**Calculated birefringence, mean nearest-neighbour distance and minimum direct gap of crystals of space group R-3**

Calculations with r2SCAN in the unnamed code provided the birefringence, mean nearest-neighbour distance and minimum direct gap of 9 crystals of space group R-3, which are listed in the table below. The column with the mean atomic mass is derived from the formula and not from any calculation.

| crystal | birefringence, extraordinary less ordinary index | mean atomic mass (u) | mean nearest-neighbour distance (Å) | minimum direct gap (eV) |
|---|---|---|---|---|
| Sc3GaO6 | -0.10 | 30.1 | 2.024 | 4.94 |
| Ba2LaTaO6 | -0.03 | 69.1 | 2.184 | 4.29 |
| RbPF6 | 0.01 | 28.8 | 1.786 | 8.57 |
| La2MgHfO6 | -0.10 | 57.7 | 2.131 | 5.00 |
| C | -0.05 | 12.0 | 1.487 | 5.02 |
| BaTiO3 | -0.15 | 46.6 | 2.048 | 4.02 |
| CdTiO3 | -0.16 | 41.7 | 1.949 | 3.61 |
| SrHfO3 | -0.09 | 62.8 | 2.131 | 5.27 |
| ZrZnO3 | -0.14 | 40.9 | 2.039 | 4.52 |

- With 0.01, the birefringence of RbPF6 is the highest in the table. That of CdTiO3, -0.16, is the lowest.
- In general, a higher birefringence goes with a larger minimum direct gap, although the trend is not strict.
- The comparison of Ba2LaTaO6 with La2MgHfO6 departs from the trend: the birefringence is -0.03 for Ba2LaTaO6 and -0.10 for La2MgHfO6, but the minimum direct gap is 4.29 eV and 5.00 eV, so Ba2LaTaO6 has the smaller value.